Young's modulus and Fermi velocity of crystals of space group P6/mmm

This table lists the Young's modulus and Fermi velocity of 6 crystals of space group P6/mmm, which I calculated with rev-vdW-DF2 in CP2K.

| crystal | Young's modulus (GPa) | mean Fermi velocity (×10⁵ m/s) |
|---|---|---|
| Ti | 152.53 | 2.3 |
| ScB2 | 439.68 | 5.9 |
| YB2 | 349.58 | 6.0 |
| MoB2 | 424.78 | 6.4 |
| NbB2 | 486.41 | 8.2 |
| TaB2 | 487.52 | 8.6 |

As a rule, the Young's modulus is higher where the Fermi velocity is higher, though not in every case. This does not hold for YB2 and ScB2: YB2 has the higher Fermi velocity of the two, 6.0 ×10⁵ m/s against 5.9 ×10⁵ m/s, and still the lower Young's modulus, 349.58 GPa against 439.68 GPa.